Below you find the density and mean nearest-neighbour distance of 20 crystals that contain mercury. None of these values were measured. They were calculated with rev-vdW-DF2 in VASP.

| crystal | density (g/cm³) | mean nearest-neighbour distance (Å) |
|---|---|---|
| HgBr (rock salt) | 8.0 | 3.076 |
| HgSnSb2Te5 (P3m1) | 7.0 | 3.075 |
| HgCl (rock salt) | 7.5 | 2.967 |
| Hg2SnTeSe2 (P3m1) | 8.5 | 2.936 |
| HgTe (zinc blende) | 7.6 | 2.856 |
| Cd3HgTe4 (R3m) | 6.1 | 2.845 |
| Cd3HgTe4 (Cm) | 6.1 | 2.843 |
| HgTe (P3_221) | 8.7 | 2.764 |
| HgS (I4/mmm) | 9.1 | 2.762 |
| HgPbSe2 (Cm) | 8.1 | 2.718 |
| HgSnSe2 (P-6m2) | 5.9 | 2.706 |
| HgPbS2 (P-6m2) | 6.0 | 2.602 |
| ZnHgSe2 (C2/m) | 8.0 | 2.597 |
| HgS (wurtzite) | 7.3 | 2.578 |
| HgSe (P3_221) | 8.8 | 2.572 |
| HgSe (Pnma) | 8.5 | 2.548 |
| In2Hg3S6 (P3m1) | 6.1 | 2.544 |
| GaHgSeS (R3m) | 6.6 | 2.518 |
| CdHgS2 (P-6m2) | 5.5 | 2.494 |
| HgF (zinc blende) | 8.2 | 2.433 |

Does the mean nearest-neighbour distance depend on the density here? The table gives no clear sign of it. Let us start with the mean nearest-neighbour distance. HgBr has the largest mean nearest-neighbour distance in the table, at 3.076 Å. HgF has the smallest, at 2.433 Å.